## Distance to the site's neighbours and change in volume per atom, boron-doped crystals

Calculated distance to the site's neighbours and change in volume per atom for 15 boron-doped crystals. Method SevenNet-0, program SevenNet.

| crystal | crystal structure | defect | mean distance to neighbours (Å) | change in volume (%) |
|---|---|---|---|---|
| Si3C | P3m1 | B-doped, cell of 36 atoms | 1.6540 | −1.92 |
| Zr2CN | P4/mmm | B-doped, cell of 32 atoms | 2.3757 | 1.16 |
| LiNbO2 | P6_3/mmc | B-doped, cell of 32 atoms | 2.2276 | 0.31 |
| Si7Ge | P-43m | B-doped, cell of 64 atoms | 2.1419 | −1.20 |
| TiSiO4 | Cmmm | B-doped, cell of 24 atoms | 2.0492 | 3.32 |
| Rb2PdC2 | P-3m1 | B-doped, −0.75% biaxial strain in the (0001) plane, cell of 30 atoms | 1.4035 | 0.40 |
| Si3Sn | Cm | B-doped, cell of 24 atoms | 2.2342 | −3.02 |
| Si5Ge3 | R3m | B-doped, cell of 32 atoms | 2.1392 | −2.29 |
| SnO2 | P4_2/mnm | B-doped, cell of 24 atoms | 2.0950 | −0.88 |
| Si9Ge | Imm2 | B-doped, cell of 30 atoms | 2.1389 | −2.26 |
| Ge | diamond | B-doped, cell of 54 atoms | 2.1379 | −2.26 |
| Mg2ZnO3 | P-3m1 | B-doped, cell of 24 atoms | 2.0227 | 5.79 |
| SiC | I-4m2 | B-doped, +1% biaxial strain in the (001) plane, cell of 32 atoms | 2.0166 | 1.12 |
| AlGaInN3 | P3m1 | B-doped, cell of 24 atoms | 1.7570 | −3.52 |
| Nb4C3 | R-3m | B-doped, cell of 28 atoms | 2.2839 | 0.73 |

Checked change in volume per atom against distance to the site's neighbours: no clear connection in these data. Range of change in volume per atom: from −3.52 % for B-doped AlGaInN3 to 5.79 % for B-doped Mg2ZnO3.